### Results for films that contain sulfur: electron affinity, ionisation energy and band gap

HSE06@PBE calculations in GPAW 26.7.0 gave the electron affinity, ionisation energy and band gap listed here for 12 films that contain sulfur. The structures used here came from an earlier relaxation with PBE.

\begin{tabular}{lrrrrr}
\hline
crystal & crystal structure & film & electron affinity (eV) & ionisation energy (eV) & band gap (eV) \\
\hline
TlBiS2(11-20) & R-3m & 8.3 Å & 3.092 & 5.284 & 2.19 \\
CdSO4(100) & Pmn2\_1 & 13.1 Å & 4.371 & 9.003 & 4.63 \\
LiNbS3(11-20) & R3c & 6.3 Å & 4.465 & 6.663 & 2.20 \\
Mg2SeS(11-20) & R3m & 8.3 Å & 3.090 & 6.926 & 3.84 \\
Zn2CdSe2S(010) & Cm & 8.1 Å & 3.817 & 6.490 & 2.67 \\
Na2S(110) & antifluorite & 7.0 Å & 2.293 & 5.200 & 2.91 \\
Ga2S3(11-20) & R-3c & 9.3 Å & 5.451 & 6.929 & 1.48 \\
In2S3(0001) & R-3c & 11.9 Å & 5.679 & 7.384 & 1.70 \\
Rb2S3(100) & Cmc2\_1 & 11.3 Å & 2.701 & 5.111 & 2.41 \\
BaSeS(010) & Cc & 9.9 Å & 2.749 & 4.993 & 2.24 \\
LiAlS2(11-20) & R3m & 5.7 Å & 3.766 & 6.873 & 3.11 \\
AlGaS3(100) & C2/m & 15.1 Å & 4.340 & 6.922 & 2.58 \\
\hline
\end{tabular}

Of the crystals listed, In2S3(0001) had the largest electron affinity, 5.679 eV, and Na2S(110) the smallest electron affinity, 2.293 eV. In most pairs of crystals, the one with the higher ionisation energy also had the larger electron affinity. Mg2SeS(11-20) and LiNbS3(11-20) did not fit the tendency. Mg2SeS(11-20) had the higher ionisation energy, 6.926 eV against 6.663 eV, and still the smaller electron affinity, 3.090 eV against 4.465 eV. Likewise, CdSO4(100) had a higher ionisation energy than Ga2S3(11-20) (9.003 eV against 6.929 eV), while the electron affinity of CdSO4(100) (4.371 eV) was smaller than that of Ga2S3(11-20) (5.451 eV). The ionisation energy was almost equal for Mg2SeS(11-20) and Ga2S3(11-20), at 6.926 eV and 6.929 eV, while the electron affinity differed clearly, at 3.090 eV and 5.451 eV.